Results for crystals of three elements: band gaps

Listed below are 17 crystals of three elements together with their band gaps, as calculated with DD-r2SCANH using VASP. Before these calculations, all structures were relaxed with PBEsol. The column with the mean atomic mass is derived from the formula and not from any calculation.

| crystal | structure | band gap (eV) | mean atomic mass (u) |
|---|---|---|---|
| LiHS | Pmc2_1 | 6.016 | 13 |
| Li3VO4 | I-42m | 7.314 | 17 |
| NbAlF8 | Amm2 | 9.934 | 27 |
| CaTiO3 | Amm2 | 4.244 | 27 |
| Si3Ge3N8 | R3 | 5.211 | 30 |
| NbGaF8 | Cmmm | 8.125 | 31 |
| LiMgAs | half-Heusler | 2.274 | 35 |
| Li3BiO4 | I-42m | 3.870 | 37 |
| Al2AsP | Pmn2_1 | 2.536 | 40 |
| NbTlF8 | Amm2 | 5.524 | 45 |
| BaTiO3 | Amm2 | 3.974 | 47 |
| AgHS | Pmc2_1 | 2.437 | 47 |
| Al2BAs3 | Imm2 | 1.474 | 48 |
| LiMgBi | half-Heusler | 1.390 | 80 |
| ZnCdSe2 | R3m | 1.939 | 84 |
| ZnCd3Se4 | P-43m | 1.853 | 90 |
| ZnCd3Te4 | P-43m | 1.877 | 114 |

The band gap ranges from 1.390 eV for LiMgBi to 9.934 eV for NbAlF8. A crystal with a larger band gap usually has a lower mean atomic mass, with some exceptions. One counterexample is BaTiO3, whose band gap of 3.974 eV is larger than that of LiMgAs (2.274 eV). Its mean atomic mass of 47 u is nevertheless higher than the 35 u found for LiMgAs. ZnCd3Te4 and LiMgBi form a further exception: the larger band gap belongs to ZnCd3Te4 (1.877 eV compared with 1.390 eV), yet its mean atomic mass is higher (114 u compared with 80 u). Averaged over the 3 crystals that contain fluorine, the band gap is 7.861 eV. For the remaining crystals the mean is 3.315 eV.